Point defects in crystals that contain boron and their calculated maximum gap near the Fermi level and maximum shift of a host atom

The following table holds 8 point defects in crystals that contain boron. For each of them the maximum gap near the Fermi level and maximum shift of a host atom were calculated with PBEsol, and the program used was GPAW.

| crystal | crystal structure | defect | max. gap near the Fermi level (eV) | max. shift of a host atom (Å) |
|---|---|---|---|---|
| NaBF4 | Cmcm | Na vacancy, cell of 35 atoms | 8.1 | 0.077 |
| BN | – | N-on-B antisite, sheet, cell of 32 atoms | 3.2 | 0.088 |
| B4AsP3 | Amm2 | Cu interstitial, cell of 33 atoms | 1.0 | 0.110 |
| BAs | zinc blende | B-on-As antisite, cell of 54 atoms | 1.0 | 0.240 |
| B2CS | R3m | H interstitial, cell of 29 atoms | 0.8 | 0.531 |
| BP | zinc blende | P-on-B antisite, cell of 54 atoms | 0.8 | 0.216 |
| B3SbAs2 | P3m1 | Sb-on-As antisite (site 1 of 2), cell of 24 atoms | 0.6 | 0.142 |
| Ga5BAs6 | Pmm2 | B-on-As antisite (site 1 of 4), cell of 24 atoms | 0.3 | 0.372 |

The maximum gap near the Fermi level ranges from 0.3 eV for the B-on-As antisite in Ga5BAs6 up to 8.1 eV for the Na vacancy in NaBF4. If we compare two crystals, the one with the larger maximum gap near the Fermi level will in most cases have the smaller maximum shift of a host atom.

The B-on-As antisite in BAs and the Sb-on-As antisite in B3SbAs2 go against the tendency. Although the maximum gap near the Fermi level of the B-on-As antisite in BAs is larger (1.0 eV versus 0.6 eV), its maximum shift of a host atom is larger than that of the Sb-on-As antisite in B3SbAs2 (0.240 Å versus 0.142 Å). The 4 crystals that contain arsenic have a mean maximum gap near the Fermi level of 0.7 eV, the others one of 3.2 eV.